Calculated Debye temperature, Poisson's ratio, elastic constant C13 and volume per atom of crystals of two elements

The table lists the Debye temperature, Poisson's ratio, elastic constant C13 and volume per atom of 10 crystals of two elements, calculated with PET-OMat-S in UPET.

| crystal | elastic Debye temperature (K) | Poisson's ratio | C13 (GPa) | volume per atom (Å³) |
|---|---|---|---|---|
| SiO2 (rutile) | 1129.8 | 0.20 | 178.7 | 8.05 |
| Mn2Ir7 (P-31m) | 405.6 | 0.20 | 89.3 | 14.13 |
| NaGe2 (CdI2 type) | 205.1 | 0.32 | 14.1 | 24.64 |
| VCu3 (P4/mmm) | 350.4 | 0.36 | 124.3 | 12.20 |
| VPt8 (I4/mmm) | 259.1 | 0.36 | 214.4 | 15.26 |
| GaPd2 (P-62m) | 271.5 | 0.37 | 119.5 | 15.10 |
| AuSn (NiAs type) | 154.2 | 0.37 | 50.0 | 23.86 |
| FeSe (NiAs type) | 224.6 | 0.41 | 79.2 | 16.82 |
| AlPt4 (I4/m) | 208.0 | 0.41 | 192.4 | 15.34 |
| Ga4As3 (R-3m) | 124.8 | 0.45 | 48.6 | 19.99 |

As a tendency, a higher Debye temperature goes with a lower Poisson's ratio. A few crystals may depart from it. An exception can be seen in GaPd2 and NaGe2. With a Debye temperature of 271.5 K against 205.1 K, GaPd2 has the higher Debye temperature, and still its Poisson's ratio is higher: 0.37 against 0.32 for NaGe2.